Here 10 crystals that contain oxygen are set side by side by their mean nearest-neighbour distance and maximum zone-centre phonon frequency without LO shift. Every value was computed with SevenNet-0+D3(BJ) using SevenNet.

| crystal | structure | mean nearest-neighbour distance (Å) | max. phonon at Γ, no LO shift (cm⁻¹) |
|---|---|---|---|
| MgSiO3 | C2/m | 1.7037 | 1025 |
| LiTa2AuO6 | R3 | 2.0110 | 898 |
| KLiNb2O6 | R3 | 1.9988 | 884 |
| Ga4SiSnO10 | Amm2 | 1.8801 | 834 |
| LaYAl2O6 | R32 | 1.9903 | 752 |
| KLaSn2O6 | Amm2 | 2.1932 | 741 |
| La2AlGaO6 | R-3 | 2.0216 | 714 |
| MgZnSn2O4 | P4mm | 2.0772 | 528 |
| Zn2Cd3Sn3O8 | C2 | 2.0691 | 500 |
| Ti2SO | Imm2 | 2.1745 | 421 |

Broadly speaking, a higher maximum zone-centre phonon frequency without LO shift goes hand in hand with a smaller mean nearest-neighbour distance in this table. The trend does not always hold. KLaSn2O6 has a higher maximum zone-centre phonon frequency without LO shift than Zn2Cd3Sn3O8 (741 cm⁻¹ against 500 cm⁻¹), yet its mean nearest-neighbour distance is larger: 2.1932 Å compared with 2.0691 Å. Another counterexample comes from LiTa2AuO6 and Ga4SiSnO10. Although LiTa2AuO6 has a higher maximum zone-centre phonon frequency without LO shift (898 cm⁻¹ versus 834 cm⁻¹), its mean nearest-neighbour distance is larger than that of Ga4SiSnO10, at 2.0110 Å against 1.8801 Å.